## How crystals of space group Imm2 compare in formation energy and volume per atom

For 8 crystals of space group Imm2, we calculate the formation energy and volume per atom with PBE, running the calculations in the unnamed plane-wave code, and collect the results in the table below. One column, the mean atomic mass, stands apart: the formula determines it, not the calculations. PBE usually gives volumes slightly larger than measured ones, and so densities that are slightly too low.

```
crystal    mean atomic mass (u)  formation energy (eV/atom)  volume per atom (Å³)
HfNbSiO6                     44                      −2.386                   9.9
HfNbSnO6                     54                      −2.380                  11.0
HfNbGeO6                     49                      −2.286                  10.5
YInN2                        58                      −0.665                  14.0
In2TeS2                      84                      −0.446                  31.0
ScTa3Re2                    160                      −0.193                  18.2
Hg5TeSe3S                   140                      −0.181                  31.0
VZnNi                        58                      −0.060                  12.5
```

The volume per atom climbs steadily down the group, as the series HfNbSiO6 9.9 Å³, HfNbGeO6 10.5 Å³, HfNbSnO6 11.0 Å³ shows. Where the mean atomic mass is higher, the volume per atom tends to be larger too. The trend does not hold for ScTa3Re2 and In2TeS2. The mean atomic mass of ScTa3Re2 (160 u) exceeds that of In2TeS2 (84 u), while the volume per atom of ScTa3Re2 (18.2 Å³) is smaller than the 31.0 Å³ of In2TeS2.